## Calculated maximum atomic spin moment, density of states near the Fermi level and density of crystals of space group P4mm

I computed the maximum atomic spin moment, density of states near the Fermi level and density of 6 crystals of space group P4mm at the rev-vdW-DF2 level with VASP 6.6.1, and the table below summarizes the values.

<table>
<tr><th>crystal</th><th>max. spin moment of an atom (μB)</th><th>DOS within 0.2 eV of the Fermi level (states/eV per atom)</th><th>density (g/cm³)</th></tr>
<tr><td>Cr2TeSe</td><td>0.346</td><td>0.8</td><td>6.4</td></tr>
<tr><td>Sc2CoIrO6</td><td>0.365</td><td>0.4</td><td>6.3</td></tr>
<tr><td>Ni2Ru2SiGe</td><td>0.631</td><td>1.2</td><td>9.1</td></tr>
<tr><td>CoRuSb2O6</td><td>2.538</td><td>0.6</td><td>6.5</td></tr>
<tr><td>MnZnO2</td><td>3.480</td><td>0.3</td><td>5.3</td></tr>
<tr><td>Mg2Mn2Te2SeS</td><td>4.282</td><td>0.3</td><td>5.0</td></tr>
</table>

Crystals with a higher density of states near the Fermi level tend to have a smaller maximum atomic spin moment, although the trend is not without exceptions. This does not hold for Ni2Ru2SiGe and Cr2TeSe. Although the density of states near the Fermi level of Ni2Ru2SiGe is higher (1.2 states/eV per atom compared with 0.8 states/eV per atom), its maximum atomic spin moment of 0.631 μB is larger than the 0.346 μB of Cr2TeSe. In this set, the maximum atomic spin moment is largest for Mg2Mn2Te2SeS and smallest for Cr2TeSe.